Films that contain arsenic, ionisation energy, electron affinity and minimum direct gap

The table holds the ionisation energy, electron affinity and minimum direct gap of 11 films that contain arsenic. All values are my own calculations with PBE, run in CP2K.

```
crystal           crystal structure                     film  ionisation energy (eV)  electron affinity (eV)  minimum direct gap (eV)
BaZn2As2(101)                     –  12 Å, As at the surface                    4.35                   3.962                      0.4
Cd4AsPCl2(11-20)                  –   9 Å, As at the surface                    5.13                   4.381                      0.7
AlGaInAs3(010)                 Imm2                    8.3 Å                    5.01                   3.934                      1.1
AlInAs2(11-20)                  R3m                    4.2 Å                    5.39                   3.632                      1.8
ZnSnAsP(11-20)                  R3m                    4.1 Å                    5.46                   4.275                      1.3
Al2In3As4P(010)                  Cm                    4.2 Å                    5.31                   3.508                      1.9
Al3Sb2As(11-20)                P3m1                    4.3 Å                    5.43                   3.779                      1.8
Al2SbAs(11-20)                  R3m                    8.5 Å                    5.10                   4.161                      1.3
In5AsP4(100)                   Imm2                    6.4 Å                    5.21                   4.512                      0.9
GaInBiAs(11-20)                 R3m                    6.7 Å                    4.40                   4.160                      0.3
InAs(110)               zinc blende                    4.4 Å                    5.15                   3.663                      1.6
```

The electron affinity ranges from 3.508 eV for Al2In3As4P(010) to 4.512 eV for In5AsP4(100). There is a tendency for the electron affinity to be smaller in crystals whose minimum direct gap is larger, but it does not hold for every pair. ZnSnAsP(11-20) does not fit this: its minimum direct gap is larger than that of BaZn2As2(101) (1.3 eV against 0.4 eV), yet its electron affinity is larger (4.275 eV against 3.962 eV). The 5 crystals that contain aluminium have a mean electron affinity of 3.803 eV, the others one of 4.159 eV.